Calculated maximum shift of a host atom and defect formation energy for argon interstitials

All values in this table were calculated with PBEsol, using the unnamed plane-wave code. It covers the maximum shift of a host atom and defect formation energy of 12 argon interstitials.

```
crystal        crystal structure                                                                    defect  max. shift of a host atom (Å)  defect formation energy (eV)
ThIrSi3                     I4mm  Ar interstitial, −2% biaxial strain in the (001) plane, cell of 26 atoms                           0.39                         9.481
Ag2Au7                     P-31m                                         Ar interstitial, cell of 28 atoms                           0.42                         9.019
FeAs2                       Pnnm                                         Ar interstitial, cell of 25 atoms                           1.50                         8.468
ThCu2                     P6/mmm                                         Ar interstitial, cell of 37 atoms                           1.44                         5.526
SrPt3P                    P4/nmm                                         Ar interstitial, cell of 31 atoms                           0.63                         4.772
YbSi                        Cmcm                                         Ar interstitial, cell of 33 atoms                           0.22                         4.286
Cd2SnS3                    P-3m1                                         Ar interstitial, cell of 25 atoms                           2.21                         3.677
Zn4TeSe2S                  I-42m                                         Ar interstitial, cell of 33 atoms                           1.29                         3.665
Sc3S2                       R-3m                                         Ar interstitial, cell of 36 atoms                           0.15                         3.575
CuAsS                       Pnma                                         Ar interstitial, cell of 25 atoms                           1.96                         3.216
KBiS2                       R-3m                                         Ar interstitial, cell of 29 atoms                           0.36                         2.212
ZnCd2Hg3Te3S3                 Cm                                         Ar interstitial, cell of 37 atoms                           1.00                         1.726
```

The data showed no consistent trend between the defect formation energy and the maximum shift of a host atom. Similar defect formation energy did not mean similar maximum shift of a host atom here: the Ar interstitial in Cd2SnS3 and the Ar interstitial in Zn4TeSe2S had 3.677 eV and 3.665 eV, but 2.21 Å and 1.29 Å.

The defects were treated as neutral. Energies were referenced to exchange of atoms with the pure elements.